The table below lists the minimum direct gap and volume per atom of 15 crystals that contain oxygen, all calculated with revPBE in SIESTA. Measured volumes are usually slightly smaller than those from revPBE, so the calculated densities are slightly too low.

| crystal | structure | minimum direct gap (eV) | volume per atom (Å³) |
|---|---|---|---|
| La2HgSnO6 | R-3 | 1.659 | 15.913 |
| GeSnO4 | I-4 | 2.797 | 19.723 |
| BaCaTi2O6 | P4/mmm | 1.983 | 12.603 |
| BaTiO3 | Amm2 | 3.082 | 13.875 |
| ZnO | P4_2/mnm | 1.102 | 13.119 |
| Mg3CdO4 | Pm-3m | 2.699 | 11.280 |
| HfSi3O8 | P2/m | 1.778 | 9.318 |
| CrFeO3 | R32 | 0.550 | 10.157 |
| NaRhO2 | Fd-3m | 1.316 | 11.422 |
| HgAs2O6 | P-31m | 1.103 | 12.405 |
| TiO2 | P3_221 | 3.376 | 20.296 |
| SiGeO4 | Cc | 4.078 | 15.690 |
| NaBiO2 | C2/c | 1.093 | 16.490 |
| ZrHfO4 | I4_1/a | 4.290 | 11.669 |
| LaTaSi2O8 | I-4m2 | 3.037 | 12.229 |

Within this table, knowing the minimum direct gap of a crystal does not help to predict its volume per atom in any clear way. Among these crystals, ZrHfO4 has the largest minimum direct gap (4.290 eV). The smallest value, 0.550 eV, is found for CrFeO3.